Change in volume per atom and substitution energy of point defects in crystals that contain oxygen

The table below gives the change in volume per atom and substitution energy of 14 point defects in crystals that contain oxygen. All values come from PBEsol calculations carried out in VASP.

```
crystal     crystal structure                      defect  change in volume (%)  substitution energy (eV)
GdTaO4                   P2/c  Zr-doped, cell of 24 atoms                  0.35                      1.19
Ba2LaCu3O6             P4/mmm  Sr-doped, cell of 24 atoms                 -1.60                     -0.03
NiO                      R-3m  Re-doped, cell of 28 atoms                  3.03                      2.57
MgO2                     Pa-3  Be-doped, cell of 48 atoms                 -2.15                      1.44
MgZn2O3                  P3m1  Al-doped, cell of 36 atoms                  0.03                     -2.62
MgZnO2                     Pm   N-doped, cell of 32 atoms                  0.55                      5.60
ZrHf2SnO8                Pmmm  Nb-doped, cell of 24 atoms                 -0.36                      3.42
Zr2HfTiO8                 I-4  Fe-doped, cell of 48 atoms                 -0.24                      7.32
SrBi2O6                 P-31m  Cl-doped, cell of 27 atoms                  4.50                      0.85
CsRbSb2O6               Fm-3m  Ba-doped, cell of 40 atoms                  0.77                     -4.93
Na3SbO4                 P-43n   P-doped, cell of 32 atoms                 -3.20                     -4.66
Na3AgO                  Pm-3m  Cu-doped, cell of 35 atoms                 -0.40                      0.79
ReO3                ReO3 type   F-doped, cell of 32 atoms                  0.61                     -0.46
LiIO3                    P6_3  Co-doped, cell of 30 atoms                  0.25                      4.06
```

Knowing the substitution energy of a crystal in this table tells little about its change in volume per atom. All defects here carry no charge. Their energies assume that atoms are exchanged with the pure elements.